Band gaps of crystals that contain silicon

Below are calculated values of the band gaps for 15 crystals that contain silicon, obtained with r2SCAN+rVV10 in VASP. We took structures that had already been relaxed with PBEsol. The mean atomic mass listed in the table is taken from the formula rather than from the calculations.

```json
[
  {"crystal": "WMoSi3Ge", "structure": "Pm", "mean atomic mass (u)": 72.78, "band gap (eV)": 0.000},
  {"crystal": "HfTi3Si4", "structure": "P2_1/m", "mean atomic mass (u)": 54.30, "band gap (eV)": 0.000},
  {"crystal": "ZrTiSi4", "structure": "Amm2", "mean atomic mass (u)": 41.91, "band gap (eV)": 0.000},
  {"crystal": "CoNi2Si6", "structure": "Immm", "mean atomic mass (u)": 38.31, "band gap (eV)": 0.000},
  {"crystal": "ZrTi2VSi2Ge2", "structure": "Pmm2", "mean atomic mass (u)": 54.92, "band gap (eV)": 0.000},
  {"crystal": "VSiC2", "structure": "P3m1", "mean atomic mass (u)": 25.76, "band gap (eV)": 0.000},
  {"crystal": "W2SiGeO8", "structure": "Pmmm", "mean atomic mass (u)": 49.70, "band gap (eV)": 0.000},
  {"crystal": "MoSi2", "structure": "P6_222", "mean atomic mass (u)": 50.71, "band gap (eV)": 0.154},
  {"crystal": "Ru2SiGe", "structure": "P2_1", "mean atomic mass (u)": 75.71, "band gap (eV)": 0.217},
  {"crystal": "SiGe", "structure": "Cm", "mean atomic mass (u)": 50.36, "band gap (eV)": 0.643},
  {"crystal": "Ti4Ni4SiGe3", "structure": "P-43m", "mean atomic mass (u)": 56.02, "band gap (eV)": 0.765},
  {"crystal": "HfSiC2", "structure": "R3m", "mean atomic mass (u)": 57.65, "band gap (eV)": 1.527},
  {"crystal": "HfTi2SiO8", "structure": "Pmmm", "mean atomic mass (u)": 35.86, "band gap (eV)": 1.780},
  {"crystal": "Si3Ge3N8", "structure": "Imm2", "mean atomic mass (u)": 29.59, "band gap (eV)": 2.639},
  {"crystal": "Si3Ge3N8", "structure": "R3", "mean atomic mass (u)": 29.59, "band gap (eV)": 3.501}
]
```

Sorting the crystals by band gap gives no clear ordering of the mean atomic mass.